These are my r2SCAN+rVV10 results from VASP 6.6.1 for 12 point defects in crystals that contain oxygen, listing the maximum atomic spin moment and gap between filled and empty levels of each. For the structures I used r2SCAN relaxations done in advance, with a different method from the one used here.

```json
[
  {"crystal": "LaTaO4", "crystal structure": "Cmc2_1", "defect": "6.25% P", "max. spin moment of an atom (μB)": 0.32, "gap between filled and empty levels (eV)": 0.96},
  {"crystal": "LiIO3", "crystal structure": "P6_3", "defect": "Cd-doped, cell of 30 atoms", "max. spin moment of an atom (μB)": 0.06, "gap between filled and empty levels (eV)": 0.00},
  {"crystal": "BPO4", "crystal structure": "I-4", "defect": "B-on-P antisite, cell of 30 atoms", "max. spin moment of an atom (μB)": 0.41, "gap between filled and empty levels (eV)": 1.48},
  {"crystal": "Na3BiO4", "crystal structure": "P2/c", "defect": "Sn-doped, cell of 32 atoms", "max. spin moment of an atom (μB)": 0.41, "gap between filled and empty levels (eV)": 0.43},
  {"crystal": "Mg2TiGeO6", "crystal structure": "R3", "defect": "Ga-doped, cell of 40 atoms", "max. spin moment of an atom (μB)": 0.11, "gap between filled and empty levels (eV)": 0.00},
  {"crystal": "Li14P2N6O3", "crystal structure": "P-3", "defect": "Li vacancy (9-fold site), cell of 24 atoms", "max. spin moment of an atom (μB)": 0.15, "gap between filled and empty levels (eV)": 0.00},
  {"crystal": "K3NbO8", "crystal structure": "I-42m", "defect": "K vacancy (8-fold site), cell of 23 atoms", "max. spin moment of an atom (μB)": 0.11, "gap between filled and empty levels (eV)": 0.00},
  {"crystal": "CaCO3", "crystal structure": "R-3c", "defect": "Ca vacancy, cell of 39 atoms", "max. spin moment of an atom (μB)": 0.15, "gap between filled and empty levels (eV)": 0.00},
  {"crystal": "LaAlO3", "crystal structure": "R-3c", "defect": "25% Pb", "max. spin moment of an atom (μB)": 0.28, "gap between filled and empty levels (eV)": 0.10},
  {"crystal": "GeO2", "crystal structure": "Pbcn", "defect": "12.5% Ag", "max. spin moment of an atom (μB)": 0.36, "gap between filled and empty levels (eV)": 0.08},
  {"crystal": "LiNbO3", "crystal structure": "R3c", "defect": "Zn-doped, cell of 40 atoms", "max. spin moment of an atom (μB)": 0.71, "gap between filled and empty levels (eV)": 0.69},
  {"crystal": "Ga2O3", "crystal structure": "R-3c", "defect": "Ga vacancy, cell of 39 atoms", "max. spin moment of an atom (μB)": 0.55, "gap between filled and empty levels (eV)": 0.34}
]
```

In general, the gap between filled and empty levels and the maximum atomic spin moment go up together here. Where the gap between filled and empty levels is larger, the maximum atomic spin moment tends to be larger too. One case that doesn't fit is LaTaO4 with 6.25% P compared with the Ga vacancy in Ga2O3. The gap between filled and empty levels of LaTaO4 with 6.25% P is 0.96 eV and that of the Ga vacancy in Ga2O3 is 0.34 eV, but the maximum atomic spin moment of LaTaO4 with 6.25% P (0.32 μB) is smaller than the 0.55 μB of the Ga vacancy in Ga2O3.